### A comparison of mean nearest-neighbour distance, effective electron mass and minimum direct gap across crystals of space group R-3m that contain fluorine

This section turns to 7 crystals of space group R-3m that contain fluorine, whose mean nearest-neighbour distance, effective electron mass and minimum direct gap were computed with PBE+D3(BJ) as implemented in CP2K 2026.2 and are listed in the table that follows.

\begin{tabular}{lrrr}
\hline
crystal & mean nearest-neighbour distance (Å) & electron mass (mₑ) & minimum direct gap (eV) \\
\hline
NaIF2 & 2.1516 & 0.8 & 2.5 \\
RbIF2 & 2.3165 & 1.7 & 2.5 \\
CsAuF2 & 2.6679 & 0.5 & 0.4 \\
KIF2 & 2.2652 & 2.5 & 2.5 \\
CsAgF2 & 2.6538 & 0.5 & 2.0 \\
CsCuF2 & 2.5062 & 0.6 & 0.5 \\
K4AsF & 2.8748 & 0.2 & 0.7 \\
\hline
\end{tabular}

In most cases, a crystal whose effective electron mass is larger than that of another has the smaller mean nearest-neighbour distance of the two, though some pairs depart from this pattern. RbIF2 runs against this tendency: its effective electron mass of 1.7 mₑ is larger than that of NaIF2 (0.8 mₑ), yet its mean nearest-neighbour distance, 2.3165 Å, is larger than the 2.1516 Å found for NaIF2. A steady rise in the mean nearest-neighbour distance is found along CsCuF2 2.5062 Å, CsAgF2 2.6538 Å, CsAuF2 2.6679 Å, where one element is exchanged for the next one down its group. Of all the crystals listed, K4AsF shows the largest mean nearest-neighbour distance (2.8748 Å), while the smallest mean nearest-neighbour distance belongs to NaIF2 (2.1516 Å).